Minimum direct gap, effective electron mass and volume per atom of crystals of three elements

Here we look at 9 crystals of three elements. For each one, the minimum direct gap, effective electron mass and volume per atom were computed with PBEsol, using GPAW 26.7.0, and the results are collected in the table.

```
crystal   structure  minimum direct gap (eV)  electron mass (mₑ)  volume per atom (Å³)
HfSi7C8        P3m1                    1.228                1.18                 11.02
NaScO2         R-3m                    4.712                1.11                 11.59
LuNbO4         Cmmm                    2.403                0.81                 12.64
Mg4Ta2S9      P-3c1                    0.987                0.47                 19.71
Cs2NaF3       P-3m1                    5.572                0.42                 21.33
AlGa2As3      I-4m2                    0.808                0.05                 23.01
Na2InCl3      P-3m1                    2.825                0.79                 24.49
CsLuS2         R-3m                    2.561                0.42                 26.79
CsAgCl2       P-3m1                    2.575                0.34                 28.07
```

As a rough rule, crystals with a larger volume per atom tend to have a smaller effective electron mass. Na2InCl3 and Cs2NaF3 run against this tendency. Na2InCl3 has the larger volume per atom of the two (24.49 Å³ and 21.33 Å³), while its effective electron mass is larger (0.79 mₑ and 0.42 mₑ). CsLuS2 and AlGa2As3 break the trend as well: CsLuS2 has the larger volume per atom (26.79 Å³ against 23.01 Å³), yet its effective electron mass of 0.42 mₑ is larger than the 0.05 mₑ of AlGa2As3. Of all the crystals listed, CsAgCl2 has the largest volume per atom and HfSi7C8 the smallest volume per atom, with 28.07 Å³ and 11.02 Å³.